Calculations with PBEsol in Quantum ESPRESSO supplied the density and Poisson's ratio shown below for 9 crystals with the cubic perovskite structure that contain oxygen.

<table>
<tr><th>crystal</th><th>density (g/cm³)</th><th>Poisson's ratio</th></tr>
<tr><td>BaWO3</td><td>9.374</td><td>0.2939</td></tr>
<tr><td>CaZrO3</td><td>4.335</td><td>0.2766</td></tr>
<tr><td>CaSnO3</td><td>5.284</td><td>0.2704</td></tr>
<tr><td>SrSnO3</td><td>6.303</td><td>0.2534</td></tr>
<tr><td>SrMnO3</td><td>5.826</td><td>0.2473</td></tr>
<tr><td>SrTiO3</td><td>5.165</td><td>0.2386</td></tr>
<tr><td>BaSnO3</td><td>7.176</td><td>0.2349</td></tr>
<tr><td>LaAlO3</td><td>6.600</td><td>0.2255</td></tr>
<tr><td>YAlO3</td><td>5.465</td><td>0.2210</td></tr>
</table>

- At one end of the range stands BaWO3, with a Poisson's ratio of 0.2939. At the other stands YAlO3, with 0.2210.
- Sorting the crystals by density leaves the Poisson's ratio without any clear pattern.
- For CaSnO3 0.2704, SrSnO3 0.2534, BaSnO3 0.2349, where one element moves down its group, the Poisson's ratio diminishes throughout.